# Results for crystals that contain tin: band gaps

The band gaps of 8 crystals that contain tin were computed at the r2SCAN level with VASP. The table below collects the results. The crystal structures had been relaxed with PBEsol before these calculations. The mean atomic mass followed from the formula and was not part of the calculated results. Some of these crystals exist only on paper, and calculations of this kind did not establish whether all of them can be made.

| crystal | band gap (eV) | mean atomic mass (u) |
|---|---|---|
| Ba4TiRuSn2O12 (I4/mmm) | 0.00 | 56 |
| Ni6Cu2AuSn3 (Immm) | 0.00 | 86 |
| TiSn3O6 (P4/mmm) | 1.55 | 50 |
| GeSnO4 (F-43m) | 2.72 | 43 |
| GeSn2C (P3m1) | 0.00 | 81 |
| Cs2SnI3Br3 (Fmm2) | 0.63 | 112 |
| PdSn4 (Ccce) | 0.00 | 116 |
| Si3SnC4 (P3m1) | 1.36 | 31 |

Of the entries, 3 contain oxygen. Their mean band gap was 1.42 eV, compared with 0.40 eV for the others. Band gap and mean atomic mass tended to move in opposite directions: where the band gap was larger, the mean atomic mass was mostly lower. Cs2SnI3Br3 was an exception when compared with Ba4TiRuSn2O12. Its band gap was larger, 0.63 eV against 0.00 eV, and yet its mean atomic mass was higher, 112 u against 56 u.